**Calculated elastic constant C13, minimum optical phonon frequency and Poisson's ratio of crystals that contain titanium**

The table lists the elastic constant C13, minimum optical phonon frequency and Poisson's ratio of 10 crystals that contain titanium, calculated with SevenNet-0 in SevenNet.

| crystal | C13 (GPa) | min. optical phonon at Γ (cm⁻¹) | Poisson's ratio |
|---|---|---|---|
| CaTiO2F2 (R3m) | 96.00 | 104.01 | 0.3948 |
| Ti3Co3Si2Ge (P-62m) | 153.83 | 107.38 | 0.3633 |
| TiTaCN (P-6m2) | 124.01 | 54.17 | 0.3268 |
| Li7TiO6 (R3) | 51.13 | 125.87 | 0.2890 |
| HfTiN2 (P-3m1) | 186.64 | 88.93 | 0.3142 |
| TiTaCo9W (P4mm) | 186.53 | 75.72 | 0.3659 |
| CaTiBePb2 (P4/nmm) | 47.86 | 31.35 | 0.3978 |
| TiNb3CN3 (R3m) | 238.31 | 83.36 | 0.3608 |
| ZrHfTi2N4 (P4mm) | 195.64 | 98.94 | 0.3261 |
| HfTiAsC (P4/mmm) | 85.60 | -215.63 | 0.3090 |

- No consistent pattern links the elastic constant C13 to the minimum optical phonon frequency in these data.
- The 4 crystals that contain nitrogen have a mean elastic constant C13 of 186.15 GPa, compared with 103.49 GPa for the others.
- Among these crystals, the elastic constant C13 is highest for TiNb3CN3 and lowest for CaTiBePb2, at 238.31 GPa and 47.86 GPa respectively.

A negative entry in the phonon table should be read as an imaginary frequency. Such a frequency means that this form of the structure is not stable.